### Data on maximum zone-centre phonon frequency without LO shift and formation energy for crystals of space group F-43m

Listed below are 10 crystals of space group F-43m with their maximum zone-centre phonon frequency without LO shift and formation energy, as obtained from SevenNet-l3i5 calculations in SevenNet. Mean atomic masses are taken from the formulas, not from the calculations.

| crystal | max. phonon at Γ, no LO shift (cm⁻¹) | formation energy (eV/atom) | mean atomic mass (u) |
|---|---|---|---|
| TiSiO4 | 1031.41 | -2.9049 | 23.3 |
| SiGeO4 | 1110.78 | -2.1407 | 27.5 |
| CaTiPbBiO6 | 715.04 | -1.8887 | 60.0 |
| BaSrZrPbO6 | 748.01 | -2.4427 | 61.9 |
| LiAlNi4Se8 | 336.55 | -0.3962 | 64.3 |
| MgZrZnRu | 262.85 | -0.2641 | 70.5 |
| ZrNi4Pd | 350.78 | -0.4123 | 72.1 |
| LiHf4CuS8 | 413.51 | -1.4390 | 74.4 |
| SrCaCrBiSe6 | 225.87 | -0.6504 | 86.2 |
| Na2InPb | 132.03 | -0.1588 | 92.0 |

The table shows a tendency for the formation energy to be lower in crystals whose maximum zone-centre phonon frequency without LO shift is higher. Against the trend, LiAlNi4Se8, although its maximum zone-centre phonon frequency without LO shift (336.55 cm⁻¹) is higher than that of SrCaCrBiSe6 (225.87 cm⁻¹), has a formation energy of -0.3962 eV/atom, which is higher than the -0.6504 eV/atom of SrCaCrBiSe6. Among the 4 crystals that contain oxygen, the maximum zone-centre phonon frequency without LO shift averages 901.31 cm⁻¹. The other crystals average 286.93 cm⁻¹.